### Density of states near the Fermi level, mean nearest-neighbour distance and surface energy across films that contain carbon

Take 14 films that contain carbon. Their density of states near the Fermi level, mean nearest-neighbour distance and surface energy were worked out with PBEsol in Quantum ESPRESSO, and that is what the table shows.

```
crystal,crystal structure,film,DOS within 0.2 eV of the Fermi level (states/eV per atom),mean nearest-neighbour distance (Å),surface energy (J/m²)
HfTaC2(10-10),R-3m,5.5 Å,0.55,2.0668,4.0
LiC6(10-10),P6/mmm,3.7 Å,0.19,1.4652,3.9
Ta3CN2(010),Ama2,4.5 Å,0.83,1.9990,3.8
Ta5NbC3N3(010),Amm2,13.6 Å,0.35,2.0637,3.6
Ti2CN(11-20),R-3m,9.0 Å,0.45,2.0472,3.5
TaNbC(11-20),P3m1,4.7 Å,0.81,2.0922,3.5
Ta2W2CN3(100),Imm2,4.4 Å,0.73,2.0676,3.4
NbC(10-10),NiAs type,8.0 Å,0.47,2.1682,2.8
NbCrAlC(11-20),P-6m2,6.0 Å,0.67,2.1463,2.7
TiNbCN(11-20),P3m1,4.4 Å,0.78,2.0261,2.7
YNi2B2C(100),I4/mmm,3.5 Å,0.51,1.7972,2.4
HfNb2CN2(001),Immm,14.1 Å,0.38,2.1602,2.3
WSiC2(11-20),P3m1,7.7 Å,0.35,1.8877,2.3
ZrTi2CN2(110),I4mm,4.4 Å,0.46,2.0788,1.7
```

If you run down the column, Ta3CN2(010) has the highest density of states near the Fermi level at 0.83 states/eV per atom, and LiC6(10-10) has the lowest at 0.19 states/eV per atom. If you try to line up the mean nearest-neighbour distances against the densities of states near the Fermi level, no clear pattern comes out for these crystals.

The 5 crystals that contain tantalum have a mean density of states near the Fermi level of 0.65 states/eV per atom, while the others average 0.47 states/eV per atom. With mean nearest-neighbour distances of 2.0668 Å and 2.0922 Å, HfTaC2(10-10) and TaNbC(11-20) are practically level, while their densities of states near the Fermi level, 0.55 states/eV per atom and 0.81 states/eV per atom, differ clearly.